**Calculated band gap and lattice parameter a of crystals of space group P3m1 that contain selenium**

The table lists the band gap and lattice parameter a of 7 crystals of space group P3m1 that contain selenium, calculated with PW91 in VASP.

| crystal | band gap (eV) | a (Å) |
|---|---|---|
| GaAuSe2 | 0.0 | 4.26 |
| Cd3TeSeS | 0.0 | 4.42 |
| Zn6Te2Se3S | 0.3 | 4.13 |
| Zn3TeSeS | 0.3 | 4.10 |
| Mg2Zn4Se5S | 1.5 | 4.07 |
| Mg2Zn2SeS3 | 1.9 | 3.99 |
| Mg3SeS2 | 2.7 | 4.09 |

The largest lattice parameter a in the table belongs to Cd3TeSeS (4.42 Å), the smallest to Mg2Zn2SeS3 (3.99 Å). As a tendency, band gap and lattice parameter a move in opposite directions across these crystals.

The tendency does not hold for Mg3SeS2 and Mg2Zn4Se5S. With 2.7 eV against 1.5 eV, Mg3SeS2 leads in band gap, while its lattice parameter a of 4.09 Å is larger than the 4.07 Å of Mg2Zn4Se5S. The 4 crystals that contain zinc have a mean lattice parameter a of 4.07 Å, the others a mean of 4.26 Å.

PW91 usually underestimates band gaps compared with measurement.